### Point defects in crystals that contain germanium: maximum gap near the Fermi level and maximum atomic spin moment

The maximum gap near the Fermi level and maximum atomic spin moment given here for 6 point defects in crystals that contain germanium are computed values. They come from PBEsol+D3(BJ) calculations carried out with VASP. The crystal structures were relaxed beforehand with PBE.

```
crystal     crystal structure                                      defect  max. gap near the Fermi level (eV)  max. spin moment of an atom (μB)
Mg2SiGeN4                  Pc   N vacancy (site 4 of 4), cell of 31 atoms                                1.75                               0.1
Si3GeSn2N8                 Pm                                     6.25% C                                0.87                               0.4
Ge2N2O                 Cmc2_1                                     16.7% H                                1.55                               0.2
GeSnO4                   Cmmm                Sn vacancy, cell of 23 atoms                                0.64                               0.6
Si3GeO8                  P2/m                  Bi-doped, cell of 48 atoms                                1.78                               0.2
Si5GeN8                  R-3m  Si vacancy (4-fold site), cell of 27 atoms                                2.00                               0.0
```

Maximum gap near the Fermi level and maximum atomic spin moment tend to move in opposite directions. Where the maximum gap near the Fermi level is larger, the maximum atomic spin moment is usually smaller. Bi-doped Si3GeO8 and the N vacancy in Mg2SiGeN4 run against this trend. Bi-doped Si3GeO8 has the larger maximum gap near the Fermi level (1.78 eV against 1.75 eV). Yet its maximum atomic spin moment is larger, at 0.2 μB against 0.1 μB. The maximum gap near the Fermi level of the Si vacancy in Si5GeN8 is the largest in this set, at 2.00 eV. At the other end, the Sn vacancy in GeSnO4 has a maximum gap near the Fermi level of 0.64 eV.